The table below lists the minimum direct gap and ionisation energy of 15 single layers, calculated with HSE06@PBE in GPAW. Before these calculations, all structures were relaxed using PBE.

| crystal | minimum direct gap (eV) | ionisation energy (eV) |
|---|---|---|
| BSb | 0.60 | 4.6 |
| BAs | 1.20 | 5.1 |
| AlInCdSe4 | 1.24 | 5.5 |
| BP | 1.37 | 5.4 |
| GeBiSbSe4 | 1.38 | 5.8 |
| Ge2NCl | 1.82 | 5.0 |
| NbReWS6 | 1.88 | 6.0 |
| WMo2S6 | 2.26 | 6.0 |
| HfSe2 | 2.46 | 6.0 |
| SnPS3 | 2.49 | 6.2 |
| PtSnS4 | 2.56 | 6.7 |
| WO2 | 2.61 | 6.7 |
| AlAs | 3.08 | 5.7 |
| Hg2MoO4 | 3.76 | 7.7 |
| CaH2O2 | 5.37 | 6.4 |

The ionisation energy ranges from 4.6 eV for BSb to 7.7 eV for Hg2MoO4. Crystals with a higher ionisation energy tend to have a larger minimum direct gap as well, although the trend is not perfect. AlInCdSe4 and Ge2NCl go against this tendency. The ionisation energy is higher for AlInCdSe4 (5.5 eV) than for Ge2NCl (5.0 eV), whereas the minimum direct gap of AlInCdSe4, 1.24 eV, is smaller than that of Ge2NCl, 1.82 eV. Another pair that breaks the pattern is NbReWS6 and AlAs. Although NbReWS6 has the higher ionisation energy, at 6.0 eV compared with 5.7 eV, its minimum direct gap of 1.88 eV is smaller than that of AlAs, which is 3.08 eV. For the 3 crystals that contain oxygen, the mean ionisation energy comes to 6.9 eV. For all other crystals it is 5.7 eV.